For 7 crystals of space group I4/mmm that contain hydrogen, density, minimum direct gap and volume per atom were computed using r2SCAN in GPAW 26.7.0, and the results are collected below.

```
crystal  density (g/cm³)  minimum direct gap (eV)  volume per atom (Å³)
Ca2ZnH6             2.79                      2.6                10.020
Li2PdH4             3.13                      2.4                 9.425
Ca3H2I4             2.97                      3.2                39.087
Li2NiH4             2.17                      1.1                 8.391
K2PdH4              2.47                      3.0                18.150
Ba2HgH6             5.84                      1.8                15.212
Ca2CdH6             3.23                      1.8                11.349
```

- At 39.087 Å³, the volume per atom of Ca3H2I4 is the largest in the set, while Li2NiH4 sits at the bottom with 8.391 Å³.
- Broadly, where the minimum direct gap is larger, the volume per atom is larger too.
- Ca2ZnH6 and Ba2HgH6 go against this: Ca2ZnH6 has the larger minimum direct gap (2.6 eV against 1.8 eV), yet its volume per atom is smaller, 10.020 Å³ against 15.212 Å³.